Band gaps of crystals of three elements

r2SCAN calculations performed in GPAW provide the band gaps of the 10 crystals of three elements collected here. The calculations were performed on structures relaxed beforehand with PBEsol. Of the quantities in the table, the mean atomic mass alone is fixed by the formula and is not a calculated result.

```
crystal,structure,band gap (eV),mean atomic mass (u)
CsLuCl4,R-3m,5.3,75
LiAlH4,P-43m,4.4,6
ZnPtF6,R-3,2.7,47
CsPbI3,P4/mbm,1.7,144
SiPbO4,Cmmm,0.6,50
HfCo2Si,P4/mmm,0.0,81
CaAgP,P-62m,0.0,60
Ti2MoN3,P-3m1,0.0,39
TaAlS4,Cmmm,0.0,56
NbWMo2,Heusler,0.0,117
```

Neither a rising nor a falling trend of the band gap with the mean atomic mass can be identified in these data.